**Computed mean nearest-neighbour distance, density of states near the Fermi level and work function for films that contain zirconium**

Calculations with VASP 6.6.1 at the PBEsol level yielded the mean nearest-neighbour distance, density of states near the Fermi level and work function reported below for 17 films that contain zirconium.

| crystal | crystal structure | film | mean nearest-neighbour distance (Å) | DOS within 0.2 eV of the Fermi level (states/eV per atom) | work function (eV) |
|---|---|---|---|---|---|
| Zr4CuAgPt2(110) | – | 9 Å, Ag at the surface | 2.7685 | 0.912 | 3.8 |
| Zr3HfZnPt(100) | – | 11 Å, Hf at the surface | 2.7507 | 1.194 | 4.0 |
| Zr3Ga2(100) | P4/mbm | 10.9 Å | 2.7018 | 1.277 | 3.8 |
| ZrSi2(001) | Fddd | 6.7 Å | 2.5735 | 0.731 | 3.6 |
| Zr2InCo2(100) | P4/mbm | 7.1 Å | 2.5653 | 0.783 | 3.6 |
| ZrHfSi2(010) | Pmc2_1 | 15.7 Å | 2.5602 | 0.570 | 3.9 |
| ZrHf2Si3(001) | – | 8 Å, Zr at the surface | 2.5389 | 0.859 | 3.9 |
| ZrTaNbP3(10-10) | – | 10 Å, Zr at the surface | 2.5265 | 0.698 | 3.6 |
| ZrGaCo2(110) | Heusler | 8.5 Å | 2.4987 | 0.732 | 4.1 |
| ZrCo2Sn(110) | Heusler | 4.4 Å | 2.4423 | 0.928 | 3.8 |
| ZrTiNiSi3(010) | Amm2 | 7.4 Å | 2.3990 | 0.704 | 4.3 |
| Zr4CN(010) | Cmmm | 7.7 Å | 2.2348 | 0.847 | 3.3 |
| ZrTaC2(001) | – | 9 Å, Zr at the surface | 2.2149 | 0.244 | 3.2 |
| Zr3Hf2N5(010) | Immm | 9.1 Å | 2.1898 | 0.399 | 2.2 |
| Zr2HfN3(10-10) | P-3m1 | 5.5 Å | 2.0727 | 0.501 | 3.8 |
| Sc3Zr2B10(11-20) | – | 8 Å, Zr at the surface | 1.9824 | 0.460 | 3.9 |
| ZrB12(001) | Fm-3m | 11.1 Å | 1.7452 | 0.165 | 5.3 |

The mean nearest-neighbour distance ranges from 1.7452 Å for ZrB12(001) to 2.7685 Å for Zr4CuAgPt2(110). Across the table, the mean nearest-neighbour distance generally follows the density of states near the Fermi level: where the density of states near the Fermi level is higher, the mean nearest-neighbour distance is usually larger too. Not all pairs follow the trend. For ZrCo2Sn(110), the density of states near the Fermi level is higher than for ZrSi2(001) (0.928 states/eV per atom against 0.731 states/eV per atom), while the mean nearest-neighbour distance of ZrCo2Sn(110) (2.4423 Å) is smaller than that of ZrSi2(001) (2.5735 Å).